**Table of effective electron mass, formation energy, band gap and mean nearest-neighbour distance for crystals that contain lanthanum**

The 8 crystals that contain lanthanum below are listed with their effective electron mass, formation energy, band gap and mean nearest-neighbour distance, computed by r2SCAN in VASP.

```
crystal                electron mass (mₑ)  formation energy (eV/atom)  band gap (eV)  mean nearest-neighbour distance (Å)
LaVO4 (I4_1/amd)                     1.24                       −3.33          3.414                                1.841
La2Ag2Si3O10 (I4/mmm)                0.68                       −2.63          1.345                                1.910
LaScAl2O6 (I-42m)                    1.28                       −3.54          3.470                                1.975
LaAlBi2O6 (Pmn2_1)                   0.89                       −2.26          2.382                                1.976
LaYSc2O6 (P4/mmm)                    0.63                       −3.54          3.041                                2.170
LaIn2BiO6 (Pmn2_1)                   0.97                       −2.20          3.325                                2.190
LaCuSeO (P4/nmm)                     0.57                       −2.26          1.873                                2.441
La2ScAlSe6 (Fm-3m)                   0.61                       −1.59          1.122                                2.668
```

No crystal in the table exceeds LaScAl2O6 in band gap (3.470 eV), and none falls below La2ScAlSe6 (1.122 eV). Crystals with a larger effective electron mass tend to have a larger band gap. The trend does not hold for La2Ag2Si3O10 relative to LaYSc2O6: effective electron mass 0.68 mₑ against 0.63 mₑ, band gap 1.345 eV against 3.041 eV. The crystal with the larger effective electron mass thus has the smaller band gap.